Values of work function and surface energy calculated for films that contain barium

For 9 films that contain barium, the work function and surface energy given below were calculated with r2SCAN in VASP 6.6.1.

```
crystal          crystal structure    film  work function (eV)  surface energy (J/m²)
BaPb3(0001)                   R-3m   5.7 Å                2.62                   0.34
Ba2Li2CS(11-20)              P-6m2   4.1 Å                2.08                   0.37
BaSr4(0001)                   R-3m  17.2 Å                2.57                   0.37
Ba2Cu3O5(100)                 Cmmm   7.9 Å                4.04                   0.73
BaPt(11-20)              NiAs type   7.5 Å                2.56                   0.76
BaSi2(001)                  P4_332   8.3 Å                3.17                   0.77
BaIrGe(100)                 P4/nmm   8.4 Å                2.66                   0.78
BaPtSi3(100)                  I4mm  11.0 Å                3.54                   0.86
BaIr2B2(101)                I4/mmm   7.4 Å                4.23                   1.44
```

- Crystals with a larger work function tend to have a higher surface energy as well.
- Compared with BaIrGe(100), Ba2Cu3O5(100) has a larger work function (4.04 eV against 2.66 eV) but a lower surface energy (0.73 J/m² against 0.78 J/m²), contrary to the trend.
- BaPb3(0001) and BaIrGe(100) have nearly the same work function, 2.62 eV and 2.66 eV, but clearly different values of surface energy, 0.34 J/m² and 0.78 J/m².